The table that follows reports the formation energy and mean nearest-neighbour distance of 12 crystals of space group Imm2, each calculated with PET-OMAD-S in UPET 0.3.1.

```
crystal	formation energy (eV/atom)	mean nearest-neighbour distance (Å)
Hf3Pb3N8	-0.3563	2.15
ZrHfNbN3	-1.7129	2.21
HfTaN2	-1.4659	2.23
Al2GaAs2P	-0.4230	2.40
GaIn4P5	-0.2330	2.47
Ti2SeS	-1.4348	2.49
AlGa2In2As5	-0.2734	2.50
Sc2GeTeSeS2	-1.1814	2.58
K2TiBr2Cl4	-1.7566	2.63
Al2Ga3Sb5	-0.1191	2.65
TiTa2Al8Mo	-0.2688	2.67
Mg4Te2SeS	-1.0373	2.69
```

Within this table, the formation energy and the mean nearest-neighbour distance show no clear relation to each other. Among these crystals, Mg4Te2SeS has the largest mean nearest-neighbour distance at 2.69 Å, while Hf3Pb3N8 has the smallest at 2.15 Å.